# Calculated change in volume per atom and distance to the site's neighbours for point defects in crystals that contain zinc

For 8 point defects in crystals that contain zinc we calculated change in volume per atom and distance to the site's neighbours with MACE-MPA-0, using MACE 0.3.16, and collected the results in the table.

```
crystal,crystal structure,defect,change in volume (%),mean distance to neighbours (Å)
Mg2Zn4SeS5,P3m1,"Cl-doped, cell of 36 atoms",-0.39,2.65
ScZnInO4,R3m,14.3% Li,-0.03,2.13
ZnCdSeS,P3m1,"Br-doped, cell of 32 atoms",0.15,2.80
Cu2ZnSnS4,I-4,"Cr-doped, cell of 32 atoms",0.21,2.35
MgZn2O3,Cm,25% Ga,2.44,1.94
Zn2CdO3,P3m1,"In-doped, cell of 24 atoms",2.66,2.11
LaZn2AlAs,P4/nmm,25% Cd,3.68,2.71
MgZn4O5,I-4m2,20% Cl,12.91,2.49
```

Knowing the change in volume per atom of a crystal in this table tells little about its distance to the site's neighbours. Averaged over the 4 crystals that contain oxygen, the distance to the site's neighbours is 2.17 Å, against 2.63 Å for the rest.